The numbers in this table are calculated, not measured: shear modulus, lattice parameter a and transverse speed of sound for 8 crystals of space group P422, from MACE-MPA-0 runs in MACE.

```
crystal,shear modulus (GPa),a (Å),transverse speed of sound (km/s)
Mn2In8CuAg,19.96,6.7481,1.6
Mn2ZnIn8Cu,20.71,6.7730,1.7
Mn2In8NiCu,24.99,6.5966,1.8
Al8Co2NiPt,50.69,5.8190,3.0
ZrHfGe2O8,74.99,5.1507,3.2
Nb8FeCoSi2,86.85,6.1692,3.3
Ta8BC3,107.13,5.5711,2.6
Ta8B3C,122.92,5.6976,2.8
```

Mn2ZnIn8Cu comes out with the largest lattice parameter a, 6.7730 Å. The smallest lattice parameter a belongs to ZrHfGe2O8, at 5.1507 Å. Roughly speaking, lattice parameter a runs against shear modulus: a higher shear modulus mostly goes with a smaller lattice parameter a. Compare Ta8B3C with ZrHfGe2O8: shear modulus is 122.92 GPa and 74.99 GPa, lattice parameter a is 5.6976 Å and 5.1507 Å. So Ta8B3C has the higher shear modulus but the larger lattice parameter a. Splitting the table: the 3 crystals that contain indium average 6.7059 Å in lattice parameter a, the rest 5.6815 Å.